Calculated Poisson's ratio, Debye temperature and elastic constant C11 of crystals that contain silver

We calculate Poisson's ratio, Debye temperature and elastic constant C11 for 9 crystals that contain silver with PET-OMat-S, using UPET, and list them below.

\begin{tabular}{lrrrr}
\hline
crystal & structure & Poisson's ratio & elastic Debye temperature (K) & C11 (GPa) \\
\hline
Ag2PdSn & P3m1 & 0.4080 & 158.5 & 84.05 \\
TiGa2Ag & I-4m2 & 0.3988 & 217.6 & 109.75 \\
MgAg2SiSe4 & I-42m & 0.3596 & 201.2 & 59.91 \\
TiCuAg & P3m1 & 0.3595 & 273.7 & 151.80 \\
Ag2HgSiTe4 & I-42m & 0.3392 & 156.9 & 49.78 \\
Zn2AlAgS4 & I-42m & 0.3235 & 317.0 & 90.08 \\
Al2AgAsSe2 & I-4m2 & 0.3138 & 263.7 & 95.32 \\
Sc2Ag2Sn & P4/mbm & 0.3060 & 273.9 & 112.42 \\
Al3Co2Ag & P4/mmm & 0.2878 & 443.7 & 224.65 \\
\hline
\end{tabular}

Of all entries, Al3Co2Ag shows the lowest Poisson's ratio, 0.2878, and Ag2PdSn the highest Poisson's ratio, 0.4080. As a rule, where the Debye temperature is higher, the Poisson's ratio is lower. Exceptions exist, among them TiGa2Ag and Ag2HgSiTe4. The Debye temperature of TiGa2Ag is higher (217.6 K versus 156.9 K), while its Poisson's ratio is higher (0.3988 versus 0.3392). The 3 crystals that contain aluminium have a mean Poisson's ratio of 0.3084, the rest 0.3619.